Calculations with PET-MAD-S 1.6+D3(BJ), run in UPET 0.3.1, supply the mean nearest-neighbour distance and density of the 7 crystals of space group I4/m that contain oxygen in the table. Unlike the other columns, the mean atomic mass needs no calculation, since the formula fixes it.

| crystal | mean nearest-neighbour distance (Å) | density (g/cm³) | mean atomic mass (u) |
|---|---|---|---|
| Ca2ScVO6 | 1.99 | 4.0 | 27 |
| Sr2ScVO6 | 2.04 | 5.1 | 37 |
| Sr2ZrTiO6 | 2.10 | 5.3 | 41 |
| Sr2TiSnO6 | 2.09 | 5.8 | 44 |
| Sr2MgWO6 | 2.07 | 6.5 | 48 |
| Sr2HfTiO6 | 2.10 | 6.5 | 50 |
| HfTiPb2O6 | 2.11 | 9.5 | 74 |

At the top of the range in mean nearest-neighbour distance stands HfTiPb2O6 with 2.11 Å. At the bottom stands Ca2ScVO6 with 1.99 Å. A higher mean atomic mass usually goes with a larger mean nearest-neighbour distance, although the trend is not strict. One exception involves Sr2MgWO6 and Sr2ZrTiO6. Although Sr2MgWO6 has the higher mean atomic mass, with 48 u against 41 u, its mean nearest-neighbour distance of 2.07 Å is smaller than that of Sr2ZrTiO6, 2.10 Å.